## Density of states near the Fermi level and Fermi velocity of crystals that contain platinum

For 15 crystals that contain platinum, we compute the density of states near the Fermi level and Fermi velocity with LAK, using VASP, and collect the results in the table below. The crystal structures come from an earlier relaxation with r2SCAN. Unlike the other columns, the mean atomic mass is not a calculated result but follows from the formula.

| crystal | structure | DOS within 0.2 eV of the Fermi level (states/eV per atom) | mean atomic mass (u) | mean Fermi velocity (×10⁵ m/s) |
|---|---|---|---|---|
| TiPt | R-3m | 1.2 | 121.5 | 3.28 |
| FeNiPt2 | P3m1 | 1.0 | 126.2 | 3.52 |
| TiAlPt2 | P4/mmm | 0.7 | 116.3 | 3.65 |
| CoPtMo2 | P3m1 | 0.8 | 111.5 | 3.97 |
| CoNiPt2 | P3m1 | 0.8 | 126.9 | 4.03 |
| LuTaZnPt | P4mm | 0.6 | 154.1 | 4.12 |
| ScTaZnPt | P4mm | 0.6 | 121.6 | 4.21 |
| ZrTaZnPt | P4mm | 0.8 | 133.2 | 4.33 |
| CuPtMo2 | Pmm2 | 0.5 | 112.6 | 4.34 |
| NiPt2Rh | P3m1 | 0.8 | 137.9 | 4.53 |
| PdPtSbI | P3m1 | 0.4 | 137.5 | 4.62 |
| Al3Pt | R-3m | 0.2 | 69.0 | 7.89 |
| AlCuAgPt | Pmmm | 0.3 | 98.4 | 7.97 |
| PtPb | NiAs type | 0.5 | 201.1 | 8.60 |
| PtBi | NiAs type | 0.4 | 202.0 | 9.74 |

The highest Fermi velocity we find is that of PtBi, 9.74 ×10⁵ m/s, and the lowest Fermi velocity is that of TiPt, 3.28 ×10⁵ m/s. As a rule, the table shows a lower Fermi velocity for crystals whose density of states near the Fermi level is higher. Compared with LuTaZnPt, NiPt2Rh goes against the trend. It has a higher density of states near the Fermi level, 0.8 states/eV per atom instead of 0.6 states/eV per atom, and still its Fermi velocity of 4.53 ×10⁵ m/s is higher than the 4.12 ×10⁵ m/s of LuTaZnPt.